Crystals that contain indium and their bulk modulus and minimum optical phonon frequency

Listed here are 13 crystals that contain indium with their bulk modulus and minimum optical phonon frequency, each obtained from a MACE-MPA-0 calculation in MACE 0.3.16.

```
crystal             bulk modulus (GPa)  min. optical phonon at Γ (cm⁻¹)
In3Ag5O4 (C2/m)                   32.5                           -51.44
Zr2InMo2Te8 (Imm2)                41.9                            39.76
GaIn2B2Sb5 (Imm2)                 54.0                            38.10
Ga3In3As4N2 (Pm)                  66.0                            46.71
In3AsPN (Pm)                      72.0                            46.08
AlGaInP3 (Imm2)                   82.8                            76.80
CaIn2Si2O8 (P-3c1)                82.9                            20.67
InB3P4 (P-43m)                   112.0                           133.18
LuGa2InO6 (Cm)                   121.7                            78.00
Ti4AlInN2 (P-6m2)                148.3                            78.51
ScGaIn2O6 (P-6m2)                151.7                            75.21
In3BN4 (P-43m)                   162.8                           113.76
Mg2Al2GaInO8 (Pm)                162.9                           112.75
```

For bulk modulus, the range runs from 32.5 GPa for In3Ag5O4 up to 162.9 GPa for Mg2Al2GaInO8. Where the bulk modulus is higher, the minimum optical phonon frequency is usually higher too. The trend does not hold for CaIn2Si2O8 and Ga3In3As4N2. Although CaIn2Si2O8 has the higher bulk modulus (82.9 GPa against 66.0 GPa), its minimum optical phonon frequency is lower: 20.67 cm⁻¹ against 46.71 cm⁻¹. Negative values in the phonon frequency table are imaginary frequencies written with a minus sign. A structure with such a frequency is not stable in this form.